For 8 crystals that contain lead, the table gives the elastic constant C11 and Grüneisen parameter as calculated with PET-OMAD-S in UPET 0.3.1.

```
crystal               C11 (GPa)  Grüneisen parameter at 300 K
PbAs2O6 (P-31m)           258.1                          1.08
Ti3PbB (Pm-3m)            256.5                          1.02
Lu3PbC (Pm-3m)            188.5                          1.34
YCu2Pb (Heusler)          105.9                          2.26
CdPbSe2 (R-3m)             85.0                          2.26
YZnPb (half-Heusler)       81.6                          3.14
Pb3TeSe2 (P-3m1)           75.2                          2.41
NaPb3 (Cu3Au type)         45.7                          2.17
```

Grüneisen parameter and elastic constant C11 mostly run opposite: a larger Grüneisen parameter usually comes with a lower elastic constant C11. Compare YZnPb and NaPb3: the Grüneisen parameter of YZnPb is larger (3.14 against 2.17), but its elastic constant C11 is higher (81.6 GPa against 45.7 GPa). YZnPb has the largest Grüneisen parameter in the table, 3.14, and Ti3PbB the smallest Grüneisen parameter, 1.02.